Crystals that contain zinc: calculated band gap on the k-point mesh and maximum atomic spin moment

Listed below are 6 crystals that contain zinc together with their band gap on the k-point mesh and maximum atomic spin moment. These values were obtained from r2SCAN calculations in VASP 6.6.1. Prior to these calculations, all structures were relaxed with PBE+U. A gap below 0.1 eV counts as zero. The mean atomic mass is not a calculated result. It follows directly from the chemical formula.

| crystal | structure | gap on the k-point mesh (eV) | max. spin moment of an atom (μB) | mean atomic mass (u) |
|---|---|---|---|---|
| Rb2ZnCoF6 | P4/mmm | 0.0 | 2.76 | 40.92 |
| VZnGeO4 | Pnma | 0.0 | 2.65 | 36.14 |
| Nb2VZnO8 | P2 | 0.5 | 0.96 | 35.84 |
| V5Zn3Fe4O16 | P-4m2 | 0.0 | 4.03 | 33.22 |
| ZnCr4CoO8 | F-43m | 1.6 | 2.90 | 32.88 |
| NaZnCoF6 | P4_2nm | 1.2 | 3.24 | 29.03 |

As a rule, though not without exceptions, the crystals with the higher mean atomic mass are those with the smaller band gap on the k-point mesh. One exception is Nb2VZnO8, compared with V5Zn3Fe4O16. Although the mean atomic mass of Nb2VZnO8 is higher (35.84 u against 33.22 u), its band gap on the k-point mesh (0.5 eV) is larger than that of V5Zn3Fe4O16 (0.0 eV). A close match in mean atomic mass does not imply a close match in band gap on the k-point mesh. The mean atomic mass of V5Zn3Fe4O16 is 33.22 u and that of ZnCr4CoO8 is 32.88 u, while the corresponding band gaps on the k-point mesh are 0.0 eV and 1.6 eV.